For 9 crystals of space group Cm, the formation energy, volume per atom and density were calculated with TPSS in VASP and are given in the table. The mean atomic mass is not a result of the calculations but follows from the formula.

| crystal | mean atomic mass (u) | formation energy (eV/atom) | volume per atom (Å³) | density (g/cm³) |
|---|---|---|---|---|
| ScIn3O6 | 49 | −2.0432 | 13.227 | 6.094 |
| Ge3C5 | 35 | 0.7074 | 10.668 | 5.408 |
| GaIn5As6 | 91 | −0.2163 | 28.189 | 5.367 |
| AlGaIn4As6 | 84 | −0.2563 | 27.109 | 5.133 |
| Ga2In4As3P3 | 76 | −0.2263 | 25.760 | 4.923 |
| AlGaIn4As3P3 | 73 | −0.2601 | 25.688 | 4.706 |
| Sc3InO6 | 35 | −3.0460 | 12.569 | 4.567 |
| Mg3CdSe2S2 | 51 | −1.2076 | 25.572 | 3.307 |
| Mg3CdS4 | 39 | −1.2835 | 23.732 | 2.743 |

A higher mean atomic mass mostly goes with a larger volume per atom in this table. Compared with Mg3CdS4, ScIn3O6 goes against the tendency. Its mean atomic mass is higher (49 u against 39 u), but its volume per atom is smaller (13.227 Å³ against 23.732 Å³). The calculations say nothing about whether each crystal can actually be made. Several of them are hypothetical.